# Minimum direct gaps for a set of crystals of space group Cm

The table lists minimum direct gaps for 9 crystals of space group Cm, calculated with G0W0@PBE in VASP. Structures were relaxed beforehand with PBE. The mean atomic mass follows directly from each formula and is not an output of the calculations. Calculations of this kind do not show whether all of these crystals can be made. Some exist only on paper.

| crystal | minimum direct gap (eV) | mean atomic mass (u) |
|---|---|---|
| SiGeN2O | 5.339 | 28.95 |
| AlGa3O6 | 4.455 | 33.21 |
| Al2B3N5 | 4.404 | 15.64 |
| HfIn2GeO7 | 3.868 | 53.89 |
| InB2N3 | 3.636 | 29.74 |
| ScGa2InO6 | 3.323 | 39.52 |
| SiGe | 1.471 | 50.36 |
| Al2GaSbAs2 | 1.456 | 65.88 |
| GaIn2BN4 | 0.862 | 45.78 |

Of all entries, SiGeN2O reaches the largest minimum direct gap, 5.339 eV, while GaIn2BN4 has the smallest minimum direct gap, 0.862 eV. A larger minimum direct gap generally goes with a lower mean atomic mass here, though not in every case. The tendency fails for HfIn2GeO7 compared with ScGa2InO6. Its minimum direct gap is larger (3.868 eV against 3.323 eV), but its mean atomic mass is higher (53.89 u against 39.52 u). Averaged over the 4 crystals that contain oxygen, the minimum direct gap is 4.246 eV, against 2.366 eV for the rest.